**Band gap and maximum atomic spin moment of crystals that contain cobalt**

These 9 crystals that contain cobalt are listed with their band gap and maximum atomic spin moment, which we calculated with HSE06 in the unnamed plane-wave code. Before these calculations, the structures had been relaxed with rVV10. Mean atomic mass is read off the composition, so it is not a result of the runs.

```
crystal,band gap (eV),mean atomic mass (u),max. spin moment of an atom (μB)
CoCl2 (CdI2 type),4.2,43.28,2.689
CoCl2 (R-3m),4.2,43.28,2.689
CoBr2 (CdI2 type),3.5,72.91,2.685
CdCoSe2 (P-4m2),1.5,82.32,2.671
CoCuH4O4 (P-1),3.1,19.05,2.635
ZnCoS2 (P-4m2),2.8,47.11,2.505
CoCuSe2 (P-4m2),0.0,70.11,2.488
ZnCoTe2 (P-4m2),1.8,94.88,2.478
Ga2CoS4 (P-3m1),0.0,46.66,1.269
```

As the maximum atomic spin moment goes up, the band gap mostly goes up with it. Take CdCoSe2 and ZnCoS2: the maximum atomic spin moment is larger for CdCoSe2 (2.671 μB against 2.505 μB), but the band gap is smaller (1.5 eV against 2.8 eV).